## Computed minimum direct gaps of some crystals that contain selenium

Here we compare 10 crystals that contain selenium by their minimum direct gaps. The values are not measured but calculated, with G0W0@HSE06 in VASP 6.6.1. The geometries were not relaxed with the method used here but beforehand with r2SCAN+rVV10. Unlike the other columns, the mean atomic mass was not calculated but taken from the formula.

| crystal | mean atomic mass (u) | minimum direct gap (eV) |
|---|---|---|
| Se2C (Pnma) | 57 | 4.267 |
| Se2C (Pa-3) | 57 | 4.709 |
| Se2C (rutile) | 57 | 4.393 |
| Se2C (Pna2_1) | 57 | 4.457 |
| MoSe2 (P6_3/mmc) | 85 | 1.991 |
| Mo2TeSe2S (P3m1) | 85 | 1.171 |
| Ge4Te3Se (Pm) | 94 | 0.481 |
| Sn2TeSe (Pmn2_1) | 111 | 1.175 |
| Pb2TeSe (Pmn2_1) | 155 | 0.999 |
| Pb3Te2Se (P-3m1) | 159 | 1.129 |

The minimum direct gap ranges from 0.481 eV for Ge4Te3Se to 4.709 eV for Se2C (Pa-3). By and large, the minimum direct gap falls as the mean atomic mass rises in this table, so that a higher mean atomic mass usually means a smaller minimum direct gap. The tendency has exceptions. One is Pb3Te2Se, which has a higher mean atomic mass than Ge4Te3Se (159 u against 94 u) but a minimum direct gap of 1.129 eV, larger than the 0.481 eV of Ge4Te3Se. Averaged over the 4 crystals that contain carbon, the minimum direct gap is 4.457 eV. Over the remaining crystals it is 1.158 eV.